Crystals that contain phosphorus: minimum optical phonon frequency, formation energy, minimum direct gap and maximum zone-centre phonon frequency without LO shift

Using VASP 6.6.1 at the r2SCAN+D3(BJ) level, we obtained the minimum optical phonon frequency, formation energy, minimum direct gap and maximum zone-centre phonon frequency without LO shift of 8 crystals that contain phosphorus, as listed below.

```
crystal     structure  min. optical phonon at Γ (cm⁻¹)  formation energy (eV/atom)  minimum direct gap (eV)  max. phonon at Γ, no LO shift (cm⁻¹)
As3PSe6            Pm                             47.4                      -0.070                      0.3                                343.36
AsP5               Cm                             88.1                       0.034                      0.4                                481.50
SbP5               Cm                             81.2                       0.087                      0.5                                459.24
B2PN            P-6m2                           -204.9                       0.092                      0.6                               1367.48
Al3GaSb2P2      P-4m2                             40.0                      -0.398                      1.1                                410.39
Al4AsP3           R3m                             73.3                      -0.690                      2.6                                473.07
Mg3P2           P-3m1                            164.2                      -0.798                      2.7                                356.23
AlPS4            I222                             75.0                      -0.756                      3.0                                592.12
```

Crystals with a higher formation energy tend to have a smaller minimum direct gap. For B2PN and As3PSe6, the trend does not hold: the formation energy is 0.092 eV/atom for B2PN and -0.070 eV/atom for As3PSe6, whereas the minimum direct gap is 0.6 eV and 0.3 eV, respectively, so the minimum direct gap of B2PN is larger. The 3 crystals that contain aluminium have a mean formation energy of -0.615 eV/atom, compared with -0.131 eV/atom for the rest. The table reports imaginary phonon frequencies with a negative sign. A structure showing one or more of them is unstable in its present form.